I ran MACE-MPA-0 calculations in MACE for 12 crystals of space group P4/nmm, and the table collects their density, volume per atom and maximum zone-centre phonon frequency without LO shift. The mean atomic mass column comes from the chemical formula alone.

| crystal | density (g/cm³) | volume per atom (Å³) | mean atomic mass (u) | max. phonon at Γ, no LO shift (cm⁻¹) |
|---|---|---|---|---|
| CaClF | 3.005 | 17.414 | 32 | 329 |
| CaGeBC | 3.751 | 14.998 | 34 | 1063 |
| YAlN2 | 4.888 | 12.222 | 36 | 797 |
| SrClF | 3.853 | 20.411 | 47 | 291 |
| KTiBiO4 | 5.909 | 14.451 | 51 | 852 |
| HfTiC2 | 8.996 | 11.555 | 63 | 648 |
| BaClF | 4.352 | 24.389 | 64 | 272 |
| NbMoC | 8.455 | 13.151 | 67 | 607 |
| LaBeSbO | 5.995 | 19.782 | 71 | 470 |
| SmZnSi | 6.752 | 19.989 | 81 | 274 |
| ZrPtSiP | 8.809 | 16.275 | 86 | 266 |
| NbPtSiP | 9.413 | 15.306 | 87 | 303 |

Maximum zone-centre phonon frequency without LO shift ranges from 266 cm⁻¹ for ZrPtSiP up to 1063 cm⁻¹ for CaGeBC. Crystals with a higher maximum zone-centre phonon frequency without LO shift mostly have a smaller volume per atom, though not in every case.

CaGeBC does not fit the trend. Compared with HfTiC2, its maximum zone-centre phonon frequency without LO shift is higher (1063 cm⁻¹ against 648 cm⁻¹), while its volume per atom is larger (14.998 Å³ against 11.555 Å³). Averaged over the 3 crystals that contain carbon, the maximum zone-centre phonon frequency without LO shift is 773 cm⁻¹, against 428 cm⁻¹ for the rest. In the series CaClF 329 cm⁻¹, SrClF 291 cm⁻¹, BaClF 272 cm⁻¹, only one element changes, moving down its group, and the maximum zone-centre phonon frequency without LO shift goes down every time. Calculations of this kind don't show whether all of these crystals can be made. Some of them exist only on paper.